Crystals that contain aluminium compared by elastic constant C33 and basal-plane product of resistivity and mean free path

The table lists the elastic constant C33 and basal-plane product of resistivity and mean free path of 18 crystals that contain aluminium, calculated with PBEsol in the unnamed plane-wave code.

```
crystal	structure	C33 (GPa)	basal-plane product of resistivity and mean free path (×10⁻¹⁶ Ω m²)
TiTaAlRu	P4mm	158.6	7.037
TiAlAg	I4mm	165.6	14.416
TiAl2Co	P4/mmm	194.2	9.571
Al2PtMo	P4/mmm	202.8	9.661
TiAl2Ag	P-6m2	231.4	13.230
TiAl2Ir	I-4m2	238.4	25.101
TaAl2Ru	I-4m2	241.2	28.250
NbAl2Ir	P4/mmm	258.0	9.054
Hf2Al3Rh	R-3m	285.6	16.557
Al2CuRh3	P4/mmm	303.4	9.508
AlRhRuMo	P4mm	324.1	7.306
TaAlCo2	P4/mmm	328.7	8.416
Al2NiRu	P4/mmm	336.3	10.568
Ta2AlC	R3m	346.2	9.687
Al3CoNiRu	P3m1	378.5	13.000
Al3NiIrRu	P3m1	395.2	13.095
AlIr2W	P4/mmm	417.8	13.399
AlNiRu	P3m1	440.5	13.534
```

No crystal in the table exceeds the elastic constant C33 of AlNiRu, 440.5 GPa, and none falls below that of TiTaAlRu, 158.6 GPa. Basal-plane product of resistivity and mean free path and elastic constant C33 do not appear to be linked in any clear way here. Similar basal-plane product of resistivity and mean free path does not mean similar elastic constant C33: TiAl2Ag and Al3CoNiRu have basal-plane products of resistivity and mean free path of 13.230 ×10⁻¹⁶ Ω m² and 13.000 ×10⁻¹⁶ Ω m², yet elastic constants C33 of 231.4 GPa and 378.5 GPa.